### Results for crystals that contain titanium: formation energy and volume per atom

For 12 crystals that contain titanium, the formation energy and volume per atom were calculated with PBE in CP2K and are given below.

```
crystal      structure  formation energy (eV/atom)  volume per atom (Å³)
MgTi2O5           Cmcm                     −2.9544                11.738
Ti2SnPb3O9        Pmm2                     −1.9220                14.781
ZrHf2TiN4        I-4m2                     −1.7800                11.353
BaTiS3             R3m                     −1.6345                23.002
Cs2TiWBr6        P-3m1                     −1.1166                32.914
Ti2WSnS8          C2/m                     −0.8932                21.488
TiPd3       Cu3Au type                     −0.6456                15.184
Ti4ZnPbC2        P-6m2                     −0.5927                14.987
Ti2PdSi3          C222                     −0.4465                14.795
HfTi2V2Si3          Pm                     −0.3897                14.984
TiTaGe2           P4mm                     −0.2707                16.932
TiAlCoAg          P4mm                     −0.2506                14.614
```

The formation energy ranges from −2.9544 eV/atom for MgTi2O5 to −0.2506 eV/atom for TiAlCoAg. Sorting by formation energy leaves the volume per atom without a recognizable pattern.

Slightly too large volumes, and hence slightly too low densities, are usual for PBE.